**Formation energy and mean nearest-neighbour distance in crystals of two elements**

Calculations with PBEsol in GPAW gave the formation energy and mean nearest-neighbour distance of 15 crystals of two elements. The table shows the results.

| crystal | formation energy (eV/atom) | mean nearest-neighbour distance (Å) |
|---|---|---|
| Co4N (P-43m) | 0.248 | 1.75 |
| MnMo (P4/mmm) | 0.130 | 2.57 |
| Al2P3 (C2/m) | 0.050 | 2.31 |
| SbTe4 (P4/mcc) | 0.047 | 2.92 |
| Li3Au (P4/mmm) | 0.020 | 2.55 |
| Li2Mg (cubic Laves) | -0.001 | 2.92 |
| CaLi2 (cubic Laves) | -0.018 | 3.25 |
| PtGe4 (P4/nbm) | -0.162 | 2.59 |
| Li3Al2 (R-3m) | -0.177 | 2.72 |
| CdAu (Pnma) | -0.201 | 2.89 |
| NbAl5 (R-3c) | -0.243 | 2.74 |
| Hf3B2 (P4/mbm) | -0.486 | 2.27 |
| BaH2 (fluorite) | -0.490 | 2.71 |
| WS2 (P2_1/c) | -0.612 | 2.35 |
| SrF2 (Pnma) | -3.902 | 2.45 |

In this table, the mean nearest-neighbour distance of CaLi2 is the largest, at 3.25 Å. That of Co4N is the smallest, at 1.75 Å. Knowing the mean nearest-neighbour distance of a crystal here says little about its formation energy.